### Hydrogen interstitials in crystals that contain oxygen: defect formation energy and maximum gap near the Fermi level

This screening covers 6 hydrogen interstitials in crystals that contain oxygen. For each crystal, the defect formation energy and maximum gap near the Fermi level were computed at the PBE level using Quantum ESPRESSO 7.5.

\begin{tabular}{lrrrr}
\hline
crystal & crystal structure & defect & defect formation energy (eV) & max. gap near the Fermi level (eV) \\
\hline
WO3 & P4/nmm & H interstitial, cell of 33 atoms & 2.46 & 0.338 \\
SiGeO4 & Pc & H interstitial, cell of 25 atoms & 1.80 & 3.380 \\
MgZnO2 & Pmc2\_1 & H interstitial, cell of 33 atoms & 1.58 & 1.948 \\
BaTiO3 & Amm2 & H interstitial, cell of 31 atoms & 1.17 & 2.186 \\
LiNbO3 & R3c & H interstitial, cell of 41 atoms & 1.02 & 3.162 \\
HfSn3O8 & Cmmm & H interstitial, cell of 25 atoms & 0.87 & 1.719 \\
\hline
\end{tabular}

Of all crystals listed, the H interstitial in SiGeO4 has the largest maximum gap near the Fermi level (3.380 eV). The H interstitial in WO3 has the smallest maximum gap near the Fermi level (0.338 eV). No clear trend links the defect formation energy to the maximum gap near the Fermi level here.